**Progress table: distance to the site's neighbours and change in volume per atom of point defects in crystals that contain magnesium**

This report covers 9 point defects in crystals that contain magnesium. For each of them I calculated the distance to the site's neighbours and change in volume per atom with PBEsol in VASP, and the table gives the values.

```
crystal     crystal structure                                                               defect  mean distance to neighbours (Å)  change in volume (%)
MgH2                   rutile                                           In-doped, cell of 48 atoms                            2.027                 2.031
MgTiAu2Ge2                R3m                                                             12.5% Sb                            2.714                 1.865
MgZrTiO5                 Amm2                                                                10% N                            2.097                 1.382
MgCd4O5                  C2/m                                           In-doped, cell of 30 atoms                            2.222                 0.689
Mg3SeS2                  P3m1                                           Ag-doped, cell of 24 atoms                            2.519                -0.062
MgTe                   I4/mmm  Al-doped, +1.5% biaxial strain in the (001) plane, cell of 32 atoms                            2.894                -0.175
MgNi4O8                  R-3m                                                              3.12% N                            1.862                -0.227
MgSnO3                    R32                                                             12.5% Ga                            2.037                -1.224
MgCd3                P6_3/mmc                                           Li-doped, cell of 24 atoms                            3.031                -1.349
```

In-doped MgH2 comes out with the largest change in volume per atom in the table, 2.031 %, while the smallest change in volume per atom, -1.349 %, belongs to Li-doped MgCd3. I looked for a trend between change in volume per atom and distance to the site's neighbours but found none that is clear in these data.